Below are 6 crystals of the NiAs type that contain selenium with their Fermi velocity and lattice parameter c. The values come from calculations with LDA, run in SIESTA.

```json
[
  {"crystal": "GaSe", "mean Fermi velocity (×10⁵ m/s)": 8.5, "c (Å)": 6.66},
  {"crystal": "SnSe", "mean Fermi velocity (×10⁵ m/s)": 6.5, "c (Å)": 7.49},
  {"crystal": "HfSe", "mean Fermi velocity (×10⁵ m/s)": 5.2, "c (Å)": 7.39},
  {"crystal": "PdSe", "mean Fermi velocity (×10⁵ m/s)": 4.7, "c (Å)": 5.62},
  {"crystal": "NiSe", "mean Fermi velocity (×10⁵ m/s)": 4.2, "c (Å)": 5.04},
  {"crystal": "FeSe", "mean Fermi velocity (×10⁵ m/s)": 2.6, "c (Å)": 4.88}
]
```

The lattice parameter c and the Fermi velocity tend to rise together. A larger lattice parameter c mostly goes with a higher Fermi velocity. The tendency does not hold for SnSe and GaSe. The lattice parameter c of SnSe is larger (7.49 Å, against 6.66 Å for GaSe). Its Fermi velocity is lower (6.5 ×10⁵ m/s, against 8.5 ×10⁵ m/s). The Fermi velocity ranges from 2.6 ×10⁵ m/s for FeSe to 8.5 ×10⁵ m/s for GaSe.